Tabulated density and mean nearest-neighbour distance of crystals of space group P4/mmm

Listed below are 18 crystals of space group P4/mmm together with their density and mean nearest-neighbour distance, as calculated with TPSS using VASP.

| crystal | density (g/cm³) | mean nearest-neighbour distance (Å) |
|---|---|---|
| ThY | 8.4 | 3.5498 |
| Na2IBr | 3.3 | 3.1477 |
| Pb2SeS | 7.7 | 3.0484 |
| Pb6TeSe2S3 | 7.7 | 3.0359 |
| Sn2SeS | 5.5 | 2.9657 |
| Ge2TeS | 5.3 | 2.8752 |
| TaNb2Mo3 | 10.9 | 2.7837 |
| Ge2SeS | 5.1 | 2.7515 |
| TaW2Mo3 | 14.4 | 2.7447 |
| PtRh | 17.0 | 2.7385 |
| Sc5GaAs6 | 5.0 | 2.7169 |
| RbZn4As3 | 5.4 | 2.6536 |
| BaTaPO2 | 7.3 | 2.3428 |
| BaSrZr2O6 | 5.7 | 2.2663 |
| Sc5GaN6 | 4.7 | 2.2036 |
| KLaSn2O6 | 6.2 | 2.1980 |
| Ba2NbFeO6 | 6.4 | 2.1643 |
| K2WSnO6 | 6.0 | 2.1238 |

The values in the table reveal no clear connection between density and mean nearest-neighbour distance. Of all entries, ThY shows the largest mean nearest-neighbour distance and K2WSnO6 the smallest, with values of 3.5498 Å and 2.1238 Å.